Below are 10 crystals of space group Cm. The heat capacity at 300 K and shear modulus in the table come from PBEsol calculations run in VASP 6.6.1.

```
crystal   isobaric heat capacity at 300 K (J/(K·mol of atoms))  shear modulus (GPa)
Mg6BiSb3                                                 24.29                 18.6
Cd4Te3S                                                  24.15                 14.1
MgCdTe2                                                  23.94                 12.1
In3SbAsP                                                 23.63                 25.7
Ga3SbAsP                                                 23.11                 41.0
Al3SbAsP                                                 21.93                 37.0
GaIn3N4                                                  19.33                 62.2
Al2GaPN2                                                 18.38                 79.5
ScGa3N4                                                  18.23                 74.5
B3SbAsP                                                  17.01                118.9
```

There is a tendency for the shear modulus to be lower where the heat capacity at 300 K is higher. Mg6BiSb3 has a higher heat capacity at 300 K than MgCdTe2 (24.29 J/(K·mol of atoms) vs. 23.94 J/(K·mol of atoms)), yet the shear modulus of Mg6BiSb3 is higher: 18.6 GPa vs. 12.1 GPa. The heat capacity at 300 K rises steadily down the group in B3SbAsP 17.01 J/(K·mol of atoms), Al3SbAsP 21.93 J/(K·mol of atoms), Ga3SbAsP 23.11 J/(K·mol of atoms), In3SbAsP 23.63 J/(K·mol of atoms).